Computed Debye temperature, mean nearest-neighbour distance, density and longitudinal speed of sound for a set of crystals that contain selenium

For 16 crystals that contain selenium, the Debye temperature, mean nearest-neighbour distance, density and longitudinal speed of sound were calculated with Stillinger-Weber, using LAMMPS. The results are gathered in the table below.

| crystal | structure | elastic Debye temperature (K) | mean nearest-neighbour distance (Å) | density (g/cm³) | longitudinal speed of sound (km/s) |
|---|---|---|---|---|---|
| CdHg4Te4Se | P1 | 152.63 | 2.718 | 7.7 | 2.930 |
| Cd2Hg3Te3Se2 | Imm2 | 169.71 | 2.704 | 7.2 | 3.127 |
| ZnCd8Hg3Se10S2 | P1 | 239.66 | 2.561 | 6.2 | 3.893 |
| ZnHg3TeSe2S | Pm | 182.22 | 2.539 | 7.5 | 3.341 |
| Cd4HgTe2Se3 | Cm | 206.22 | 2.663 | 6.3 | 3.557 |
| Hg4Te3Se | Cm | 143.75 | 2.717 | 8.1 | 2.819 |
| ZnCdHg3Te4Se | Cm | 164.50 | 2.674 | 7.2 | 3.096 |
| Zn3Cd5SeS7 | P3m1 | 330.35 | 2.440 | 4.8 | 5.095 |
| Zn3CdTe2SeS | Amm2 | 264.81 | 2.497 | 5.4 | 4.469 |
| ZnCd3Te2SeS | Pmm2 | 237.04 | 2.566 | 5.6 | 3.985 |
| Zn3CdTe2Se2 | Fmm2 | 252.07 | 2.543 | 5.6 | 4.285 |
| Cd4TeSe2S | Cm | 247.58 | 2.601 | 5.6 | 4.021 |
| ZnCd4Se5 | Cm | 259.08 | 2.555 | 5.7 | 4.143 |
| Hg7Te5SeS | Cm | 147.42 | 2.687 | 8.1 | 2.880 |
| Cd6Se5S | R3 | 265.78 | 2.582 | 5.6 | 4.190 |
| HgSe | wurtzite | 166.01 | 2.634 | 8.2 | 3.050 |

Among the crystals in the table, HgSe has the highest density (8.2 g/cm³), and Zn3Cd5SeS7 has the lowest density (4.8 g/cm³). The density and the longitudinal speed of sound tend to move in opposite directions: where the density is higher, the longitudinal speed of sound is mostly lower.

The tendency is not without exceptions. Compare ZnCd4Se5 with ZnCd3Te2SeS: the density of ZnCd4Se5, 5.7 g/cm³, is higher than the 5.6 g/cm³ of ZnCd3Te2SeS, and yet the longitudinal speed of sound of ZnCd4Se5, 4.143 km/s, is higher than that of ZnCd3Te2SeS, 3.985 km/s. The 9 crystals that contain mercury have a mean density of 7.4 g/cm³, while the others average 5.5 g/cm³.